## How crystals of space group Pmm2 compare in density and volume per atom

Calculations with PET-OMAD-S in UPET supply the density and volume per atom of 9 crystals of space group Pmm2, which the following table sets side by side. Unlike the other columns, the mean atomic mass needs no calculation beyond the formula itself.

| crystal | density (g/cm³) | mean atomic mass (u) | volume per atom (Å³) |
|---|---|---|---|
| CaMgAsBr | 2.9 | 54.8 | 31.7 |
| Ta3SbO10 | 7.1 | 58.9 | 13.8 |
| TiGeSnC | 5.5 | 62.8 | 19.0 |
| SiGe2Sn | 4.9 | 73.0 | 24.8 |
| SiSn | 4.6 | 73.4 | 26.7 |
| HfSnPb2O6 | 9.7 | 80.8 | 13.9 |
| CuAg2SbSe4 | 5.9 | 89.6 | 25.1 |
| ZnCdTeSe | 5.7 | 96.1 | 28.0 |
| Ta2AsP | 11.9 | 116.9 | 16.3 |

Where the volume per atom is larger, the density tends to be lower. Compare CuAg2SbSe4 with TiGeSnC. The volume per atom is larger for CuAg2SbSe4, 25.1 Å³ against 19.0 Å³, and still the density of CuAg2SbSe4 is higher: 5.9 g/cm³ against 5.5 g/cm³. Why is CuAg2SbSe4 denser than TiGeSnC when its volume per atom is larger? Its average atomic mass of 89.6 u outweighs the 62.8 u of TiGeSnC, and since density is mean atomic mass divided by volume per atom, this accounts for it.